For 12 crystals with the rock-salt structure we computed the lattice parameters a at the PBE level in VASP 6.6.1. The results are given in the following table. Unlike the other columns, the mean atomic mass is simply worked out from the formula.

```
crystal,a (Å),mean atomic mass (u)
AlRu,4.984,64.0
TiAl,5.290,37.4
MgW,5.309,104.1
HfBr,5.564,129.2
CdSe,5.747,95.7
TaPb,5.767,194.1
CrBr,5.777,66.0
YSb,6.207,105.3
SnTe,6.414,123.2
CaSc,6.481,42.5
RbPd,6.689,95.9
KNa,7.812,31.0
```

Of all the crystals listed, KNa has the largest lattice parameter a at 7.812 Å, while AlRu has the smallest at 4.984 Å. For this set of crystals, knowing the lattice parameter a tells us little about the mean atomic mass.